## Surface energy, ionisation energy and electron affinity of films that contain carbon

For 15 films that contain carbon, the table gives surface energy, ionisation energy and electron affinity as calculated with PBEsol in CP2K.

```
crystal,crystal structure,film,surface energy (J/m²),ionisation energy (eV),electron affinity (eV)
BC2N(110),P222_1,7.7 Å,3.4,5.3,4.665
TaSiC2(11-20),P3m1,8.0 Å,2.3,4.3,4.194
VAlC2(10-10),P6_3mc,8.5 Å,1.9,5.2,5.156
NbSiC2(10-10),P6_3mc,5.5 Å,1.8,5.2,5.101
HfSiC2(11-20),P6_3mc,8.4 Å,1.8,3.6,3.080
Si5C(100),Imm2,3.5 Å,1.1,5.3,4.466
Si2GeC(100),Pmn2_1,10.1 Å,1.0,5.0,4.732
Si3PbC4(11-20),P3m1,8.1 Å,1.0,4.2,4.010
SiGeC(010),Imm2,3.4 Å,0.9,3.8,3.690
LaCN2Cl(010),P2_1/m,4.0 Å,0.5,6.6,3.001
SrC2(110),I4/mmm,5.8 Å,0.4,4.6,2.889
Al2TeC(11-20),R3m,12.7 Å,0.4,4.4,4.123
CsRb3CuIrC4(11-20),P3m1,5.5 Å,0.2,1.1,0.531
CsCSN(100),Pnma,4.1 Å,0.1,5.8,1.504
RbC2N3(010),Pbcm,9.8 Å,0.1,6.2,1.747
```

As a rule, a higher surface energy goes with a larger electron affinity in this table. TaSiC2(11-20) runs against this: its surface energy is higher than that of Si2GeC(100) (2.3 J/m² against 1.0 J/m²), yet its electron affinity, 4.194 eV, is smaller than the 4.732 eV of Si2GeC(100). Likewise, HfSiC2(11-20) has a higher surface energy than Al2TeC(11-20) (1.8 J/m² vs. 0.4 J/m²), and still the electron affinity of HfSiC2(11-20), 3.080 eV, is smaller than that of Al2TeC(11-20), 4.123 eV. VAlC2(10-10) shows the largest electron affinity here (5.156 eV), CsRb3CuIrC4(11-20) the smallest (0.531 eV).